Calculated values of lattice parameter a, elastic constant C44 and Young's modulus for crystals of the CsCl type that contain yttrium

The table below lists 8 crystals of the CsCl type that contain yttrium together with their lattice parameter a, elastic constant C44 and Young's modulus, all of which were calculated with MACE-MPA-0 in MACE 0.3.16.

```
crystal  a (Å)  C44 (GPa)  Young's modulus (GPa)
YMg      3.807       42.8                     69
YZn      3.576       42.5                     79
YCu      3.495       39.8                     89
YRh      3.440       36.9                    105
YAg      3.653       35.5                     77
YAu      3.609       33.0                     87
YHg      3.729       31.6                     63
CaY      4.176       26.4                     35
```

The Young's modulus ranges from 35 GPa for CaY up to 105 GPa for YRh, so these two crystals mark the lowest and the highest Young's modulus in the table. As a tendency, the crystals whose Young's modulus is higher show a smaller lattice parameter a, even if a few do not fit. Compare YMg with YHg: YMg has the higher Young's modulus, 69 GPa against 63 GPa, while its lattice parameter a of 3.807 Å is larger than the 3.729 Å of YHg.